### A table of minimum direct gaps for crystals of space group C2/m

Here we look at 6 crystals of space group C2/m. Their minimum direct gaps, given in the table, come from calculations with WC carried out in SIESTA 5.4.2. Before these calculations, the structures were relaxed with PBEsol, a different method. Unlike the other columns, the mean atomic mass needs no calculation of this kind, since it follows from the formula.

| crystal | minimum direct gap (eV) | mean atomic mass (u) |
|---|---|---|
| CdPb5S6 | 0.78 | 111.7 |
| Sc3Ga2N5 | 1.45 | 34.4 |
| Sc2Si2O7 | 4.52 | 23.5 |
| Mg4ZrTiO8 | 3.01 | 26.0 |
| YSc2In3N6 | 0.33 | 50.6 |
| Al2Ga2GeO8 | 2.95 | 30.3 |

There is a general tendency for the mean atomic mass to be lower in crystals whose minimum direct gap is larger, even if not every pair follows it. A case that runs against it is CdPb5S6, whose minimum direct gap of 0.78 eV exceeds the 0.33 eV of YSc2In3N6, while its mean atomic mass of 111.7 u is higher than the value for YSc2In3N6, 50.6 u. For the 3 crystals that contain oxygen, the minimum direct gap averages 3.49 eV, whereas the remaining crystals have a mean of 0.85 eV.